The table below lists the electron affinity, ionisation energy and band gap of 8 films that contain lead. All values were calculated with r2SCAN using VASP. The crystal structures were relaxed beforehand with PBEsol, a different method from the one used for these values.

```
crystal            crystal structure    film  electron affinity (eV)  ionisation energy (eV)  band gap (eV)
PbF2(010)                       Pnma   7.7 Å                     2.0                   6.907          4.932
Sn2PbSe3(11-20)                P-3m1   4.2 Å                     3.4                   4.877          1.479
Pb2SeS(100)                   P4/nmm   8.6 Å                     3.4                   4.657          1.281
SnPb2S3(001)                    Immm  12.4 Å                     3.1                   3.936          0.786
PbTe(110)                  rock salt  11.4 Å                     4.2                   4.635          0.459
YAuPb(110)              half-Heusler   4.8 Å                     3.4                   3.835          0.420
Sn4Pb2Te3Se3(110)               P2/m  11.3 Å                     4.2                   4.615          0.374
PbS(110)                   rock salt  14.6 Å                     4.0                   4.250          0.206
```

If we compare the band gap with the ionisation energy, we see a general tendency for a larger band gap to come with a higher ionisation energy. An exception is SnPb2S3(001). Its band gap (0.786 eV) is larger than that of Sn4Pb2Te3Se3(110) (0.374 eV), while its ionisation energy (3.936 eV) is lower than that of Sn4Pb2Te3Se3(110) (4.615 eV). The band gap of PbF2(010), 4.932 eV, is the largest in the table, while that of PbS(110), 0.206 eV, is the smallest.